For 13 point defects in crystals that contain iodine I calculated the maximum gap near the Fermi level, distance to the site's neighbours and change in volume per atom with rev-vdW-DF2, using VASP, and collected the results in the table below.

```
crystal  crystal structure                      defect  max. gap near the Fermi level (eV)  mean distance to neighbours (Å)  change in volume (%)
GeI2             CdI2 type  Mg-doped, cell of 27 atoms                                 2.0                             2.94                  -0.4
SbI3                   R-3  Se-doped, cell of 32 atoms                                 1.9                             2.65                  -1.9
CdPb2I6               P3m1  Ag-doped, cell of 36 atoms                                 1.9                             3.01                  -1.8
BiIO                P4/nmm  Pb-doped, cell of 24 atoms                                 1.7                             2.53                   2.2
BiSI                  Pnma  Pb-doped, cell of 24 atoms                                 1.6                             2.86                  -0.3
BiSeI                 Pnma   S-doped, cell of 24 atoms                                 1.2                             2.77                  -1.6
PbI2                P6_3mc                      25% Bi                                 1.2                             3.19                   1.2
SbSeI                 Pnma                    8.33% Te                                 1.0                             2.99                  -0.6
SbSI                  Pnma  Te-doped, cell of 24 atoms                                 1.0                             3.02                  -0.8
InI                   Cmcm   S-doped, cell of 24 atoms                                 0.8                             2.88                  -5.0
BiI                   C2/m  Cl-doped, cell of 24 atoms                                 0.6                             2.83                  -1.3
IrTe6I3               R-3c  Ru-doped, cell of 40 atoms                                 0.6                             2.67                  -0.6
La2GeI2               R-3m                    7.14% Te                                 0.3                             3.14                  -0.4
```

The largest maximum gap near the Fermi level in the table belongs to Mg-doped GeI2 (2.0 eV). The smallest belongs to La2GeI2 with 7.14% Te (0.3 eV). Maximum gap near the Fermi level and distance to the site's neighbours don't seem to be connected in any obvious way here.